This entry holds the in-plane Young's modulus and band gap of 15 single layers, as calculated with PBEsol in VASP 6.6.1.

```
crystal	in-plane Young's modulus (N/m)	band gap (eV)
W3Te2Se4	113	1.43
LiClO4	24	6.02
Zn2PI	61	1.13
BiClO	91	2.72
PdSe2	48	1.42
CuI	36	2.11
FeBrCl	40	0.00
VAsSe4	61	0.00
PbBi2Se4	82	0.85
CrClO	134	0.63
ZrS3	88	0.99
GePbSe2S2	44	0.00
SnTeSe	46	0.00
Pb2BrN	42	0.96
ZrO2	156	4.49
```

Of all entries, ZrO2 shows the highest in-plane Young's modulus (156 N/m) and LiClO4 the lowest (24 N/m). Sorting by band gap does not bring the in-plane Young's moduli into any recognisable order. The band gap hardly separates W3Te2Se4 (1.43 eV) from PdSe2 (1.42 eV), while the in-plane Young's modulus does: 113 N/m compared with 48 N/m. Taking the 4 crystals that contain oxygen separately, their mean in-plane Young's modulus comes to 101 N/m, while the others average 60 N/m.